A table of change in volume per atom and density of states near the Fermi level for antimony-doped crystals that contain oxygen

Here we compare 9 antimony-doped crystals that contain oxygen by their change in volume per atom and density of states near the Fermi level. Every value comes from a PBEsol calculation in VASP.

```json
[
  {"crystal": "Ru3PbO8", "crystal structure": "C2/m", "defect": "Sb-doped, cell of 24 atoms", "change in volume (%)": 2.12, "DOS within 0.4 eV of the Fermi level (states/eV per atom)": 0.57},
  {"crystal": "IrRuO4", "crystal structure": "Cmmm", "defect": "Sb-doped, cell of 24 atoms", "change in volume (%)": 1.75, "DOS within 0.4 eV of the Fermi level (states/eV per atom)": 0.49},
  {"crystal": "Cr2NiO4", "crystal structure": "spinel", "defect": "Sb-doped, cell of 28 atoms", "change in volume (%)": 5.11, "DOS within 0.4 eV of the Fermi level (states/eV per atom)": 0.43},
  {"crystal": "IrO2", "crystal structure": "P4_2/mnm", "defect": "Sb-doped, cell of 24 atoms", "change in volume (%)": 1.72, "DOS within 0.4 eV of the Fermi level (states/eV per atom)": 0.42},
  {"crystal": "Li2NbOsO6", "crystal structure": "R-3", "defect": "Sb-doped, cell of 40 atoms", "change in volume (%)": -0.25, "DOS within 0.4 eV of the Fermi level (states/eV per atom)": 0.40},
  {"crystal": "Ba2RuSnO6", "crystal structure": "P4/mmm", "defect": "Sb-doped, cell of 40 atoms", "change in volume (%)": 0.20, "DOS within 0.4 eV of the Fermi level (states/eV per atom)": 0.37},
  {"crystal": "MnO2", "crystal structure": "P4_2/mnm", "defect": "Sb-doped, cell of 24 atoms", "change in volume (%)": 4.24, "DOS within 0.4 eV of the Fermi level (states/eV per atom)": 0.20},
  {"crystal": "La2BiO2", "crystal structure": "I4/mmm", "defect": "Sb-doped, cell of 25 atoms", "change in volume (%)": -0.58, "DOS within 0.4 eV of the Fermi level (states/eV per atom)": 0.16},
  {"crystal": "K2ZrWO6", "crystal structure": "P4/mmm", "defect": "Sb-doped, cell of 40 atoms", "change in volume (%)": -1.87, "DOS within 0.4 eV of the Fermi level (states/eV per atom)": 0.03}
]
```

Where the density of states near the Fermi level is higher, the change in volume per atom tends to be larger too. The trend does not hold for Sb-doped IrO2 and Sb-doped MnO2. The density of states near the Fermi level of Sb-doped IrO2 (0.42 states/eV per atom) exceeds that of Sb-doped MnO2 (0.20 states/eV per atom), while the change in volume per atom of Sb-doped IrO2 (1.72 %) is smaller than the 4.24 % of Sb-doped MnO2. The mean density of states near the Fermi level reaches 0.48 states/eV per atom in the 3 crystals that contain ruthenium and 0.27 states/eV per atom in the remaining crystals. Between Sb-doped K2ZrWO6, at 0.03 states/eV per atom, and Sb-doped Ru3PbO8, at 0.57 states/eV per atom, lie the densities of states near the Fermi level of all the other crystals.